**Results for crystals with the wurtzite structure: lattice parameter a and minimum direct gap**

For 9 crystals with the wurtzite structure, the table gives the lattice parameter a and minimum direct gap as calculated with vdW-DF-C09 in SIESTA. The mean atomic mass is not a result of the calculations but follows directly from the formula.

| crystal | mean atomic mass (u) | a (Å) | minimum direct gap (eV) |
|---|---|---|---|
| GaAs | 72 | 4.0294 | 0.24 |
| SiGe | 50 | 3.9363 | 0.44 |
| GeS | 52 | 4.5732 | 1.01 |
| GaN | 42 | 3.2019 | 1.79 |
| BP | 21 | 3.2120 | 2.74 |
| BeTe | 68 | 3.9667 | 3.44 |
| SiC | 20 | 3.0988 | 3.88 |
| AlN | 20 | 3.1257 | 4.20 |
| BN | 12 | 2.5558 | 8.32 |

A higher mean atomic mass is, for the most part, accompanied by a larger lattice parameter a. GaAs and GeS depart from this pattern. The mean atomic mass is higher for GaAs (72 u) than for GeS (52 u), yet the lattice parameter a of GaAs, at 4.0294 Å, is smaller than the 4.5732 Å found for GeS. The mean lattice parameter a is 2.9611 Å for the 3 crystals that contain nitrogen and 3.8027 Å for the others. The largest lattice parameter a in the table belongs to GeS, the smallest lattice parameter a to BN.